The table below lists the longitudinal speed of sound and volume per atom of 12 crystals that contain oxygen, calculated with MACE-MPA-0+D3(BJ) in MACE. The mean atomic mass column is derived from the formula of each crystal, not calculated. The calculations leave open whether each of these crystals can be made. Some exist only on paper.

```
crystal	longitudinal speed of sound (km/s)	volume per atom (Å³)	mean atomic mass (u)
GeC2O6 (C2)	7.52	9.44	21
Ba2YBiO6 (P4/mmm)	5.40	16.23	67
ScGa3O6 (R32)	7.28	10.30	35
LuAl2GaO6 (Cm)	6.61	11.20	39
HfO2 (rutile)	6.20	12.57	70
La4C4SO3 (Cm)	4.49	18.95	57
SrCd2O3 (Immm)	4.73	15.00	60
Sr2InSbO6 (P4/mmm)	5.95	13.93	51
LaYSc2O6 (P-3m1)	6.90	14.27	41
Mg2SiGeO6 (R3)	8.78	9.34	25
TaNbAl2O8 (P2)	7.14	10.22	38
HfSiGe2N4O2 (P1)	4.86	14.37	44
```

Reading down the longitudinal speed of sound column, the highest value is that of Mg2SiGeO6, 8.78 km/s, and the lowest value is that of La4C4SO3, 4.49 km/s. As a rule, though not without exception, a crystal with a higher longitudinal speed of sound has a smaller volume per atom. An exception: LaYSc2O6 has a higher longitudinal speed of sound than HfO2 (6.90 km/s and 6.20 km/s), but the volume per atom of LaYSc2O6, 14.27 Å³, is larger than that of HfO2, 12.57 Å³.